Here are calculated defect formation energy and gap between filled and empty levels for 9 sulfur vacancies. The calculations were done with rev-vdW-DF2 in CP2K.

| crystal | crystal structure | defect | defect formation energy (eV) | gap between filled and empty levels (eV) |
|---|---|---|---|---|
| PdSeS | P2_1/c | S vacancy, cell of 23 atoms | 2.0 | 0.0 |
| Hf5SeS9 | P3m1 | S vacancy (site 8 of 9), cell of 44 atoms | 4.5 | 0.0 |
| Ge2TeS | R3m | S vacancy, cell of 27 atoms | 2.5 | 0.1 |
| PtSnS4 | P2/m | S vacancy (next to 2 Pt and 1 Sn), −2.25% biaxial strain in the (001) plane, cell of 23 atoms | 2.0 | 0.3 |
| W3Se2S4 | P3m1 | S vacancy (site 1 of 4), cell of 35 atoms | 3.6 | 0.4 |
| WS2 | P6_3/mmc | S vacancy, cell of 23 atoms | 3.5 | 0.4 |
| W3MoS8 | Pmm2 | S vacancy (site 1 of 4), cell of 23 atoms | 3.6 | 0.5 |
| K2Sb4S7 | C2/c | S vacancy (site 1 of 4), cell of 25 atoms | 1.6 | 0.8 |
| ZnCdHgS3 | C2 | S vacancy (site 4 of 4), cell of 23 atoms | 2.5 | 0.8 |

Averaged over the 3 crystals that contain selenium, the gap between filled and empty levels is 0.1 eV, against 0.5 eV for the rest. Between gap between filled and empty levels and defect formation energy there is no clear pattern in this table.